For 9 point defects in crystals that contain tungsten we computed the defect formation energy and maximum gap near the Fermi level with PBE+D3(BJ) in the unnamed code, and the results are collected in the table.

| crystal | crystal structure | defect | defect formation energy (eV) | max. gap near the Fermi level (eV) |
|---|---|---|---|---|
| W4SeS7 | P3m1 | S-on-Se antisite, cell of 48 atoms | -0.7 | 0.8 |
| WSeS | P3m1 | S-on-Se antisite (site 4 of 4), cell of 36 atoms | -0.7 | 0.6 |
| WMoSe2S2 | P3m1 | S-on-Se antisite (site 3 of 4), cell of 36 atoms | -0.6 | 0.4 |
| WMoSe3S | Cm | W-on-Mo antisite (next to 3 S and 3 Se), cell of 24 atoms | 0.3 | 0.8 |
| WMo3Se8 | P-6m2 | W-on-Mo antisite (site 1 of 2), cell of 48 atoms | 0.3 | 0.8 |
| WSe2 | P6_3/mmc | Cu interstitial, cell of 25 atoms | 2.1 | 0.5 |
| W3MoS8 | Pmm2 | S vacancy (site 4 of 4), cell of 23 atoms | 3.5 | 0.4 |
| W4Se5S3 | Cm | S-on-W antisite (site 4 of 4), cell of 24 atoms | 5.0 | 0.3 |
| WS2 | R3m | S-on-W antisite, cell of 36 atoms | 7.2 | 0.3 |

Most crystals with a larger maximum gap near the Fermi level show a lower defect formation energy, but this holds as a tendency rather than a rule. Compare the W-on-Mo antisite in WMoSe3S with the S-on-Se antisite in WSeS. Although the W-on-Mo antisite in WMoSe3S has a larger maximum gap near the Fermi level (0.8 eV versus 0.6 eV), its defect formation energy is higher (0.3 eV versus -0.7 eV).

These are neutral defects. Their energies are taken relative to the pure elements, with which atoms are exchanged.